The table below lists the volume per atom, bulk modulus and transverse speed of sound of 17 crystals of space group P31m, all of which were calculated with PET-OMAD-S in UPET.

| crystal | volume per atom (Å³) | bulk modulus (GPa) | transverse speed of sound (km/s) |
|---|---|---|---|
| GaIn5As6 | 27.269 | 54.2 | 2.14 |
| Sr3Zn6SbAs5 | 22.572 | 56.2 | 2.34 |
| CdHg5Te6 | 34.554 | 38.4 | 1.19 |
| LiAl3Ag2Te6 | 26.171 | 47.8 | 1.54 |
| Ti5NbC3 | 13.088 | 142.8 | 3.62 |
| Cd5HgTe6 | 34.320 | 40.2 | 1.43 |
| TiTaN | 12.501 | 225.0 | 3.37 |
| GaIn5P6 | 24.459 | 66.1 | 2.59 |
| Ga6As5N | 20.301 | 75.5 | 2.72 |
| YSc3Al3In2N9 | 10.826 | 200.5 | 4.71 |
| Al6AsN5 | 11.974 | 164.4 | 5.00 |
| Al2Ga3InSb6 | 29.662 | 48.6 | 2.19 |
| Hf3Ti2SiC6 | 13.088 | 184.0 | 3.05 |
| GaIn5N6 | 14.763 | 136.9 | 2.90 |
| AlB5N6 | 6.548 | 328.9 | 8.76 |
| Zn6Te5S | 26.351 | 52.3 | 2.07 |
| Al2In3BN6 | 11.976 | 169.0 | 3.68 |

The transverse speed of sound and the volume per atom broadly move in opposite directions, so that crystals whose transverse speed of sound is higher usually have a smaller volume per atom. One pair that departs from this trend is Al2Ga3InSb6 and LiAl3Ag2Te6. Although the transverse speed of sound of Al2Ga3InSb6 is higher (2.19 km/s compared with 1.54 km/s), its volume per atom of 29.662 Å³ is larger than the 26.171 Å³ found for LiAl3Ag2Te6.